# Crystals that contain oxygen and their minimum direct gaps

Below you will find 15 crystals that contain oxygen. Their minimum direct gaps were computed with PBEsol+D3 in GPAW 26.7.0. Before running these calculations, we relaxed all structures with r2SCAN. The mean atomic mass in the table is not a calculated result. It follows directly from the formula.

\begin{tabular}{lrr}
\hline
crystal & mean atomic mass (u) & minimum direct gap (eV) \\
\hline
Al2SiO5 (Cmcm) & 20.3 & 5.7 \\
SiO2 (C222\_1) & 20.0 & 5.7 \\
KSrCO3F (P-6m2) & 29.4 & 4.1 \\
Sr2MgGe2O7 (P-42\_1m) & 38.1 & 3.8 \\
NaSrCO3F (P-6m2) & 27.1 & 3.6 \\
Mg3ZnGe2O8 (R-3m) & 29.4 & 2.4 \\
Ga2O3 (C2/m) & 37.5 & 2.2 \\
ZnO (rock salt) & 40.7 & 2.2 \\
SnO2 (Fddd) & 50.2 & 2.0 \\
Mg3CdO4 (P-4m2) & 31.2 & 1.7 \\
In2O3 (Ia-3) & 55.5 & 1.0 \\
SnO2 (P4\_2/mnm) & 50.2 & 1.0 \\
MgCdO2 (P3m1) & 42.2 & 0.8 \\
Zn3CdO4 (P-4m2) & 46.6 & 0.2 \\
Zn5CdO6 (P3m1) & 44.6 & 0.2 \\
\hline
\end{tabular}

If you compare pairs of crystals, the one with the higher mean atomic mass mostly has the smaller minimum direct gap. Compare SnO2 (Fddd) with MgCdO2: SnO2 (Fddd) has a higher mean atomic mass (50.2 u versus 42.2 u), and still its minimum direct gap of 2.0 eV is larger than the 0.8 eV of MgCdO2. Averaged over the 4 crystals that contain cadmium, the minimum direct gap is 0.7 eV, compared with 3.1 eV for the rest.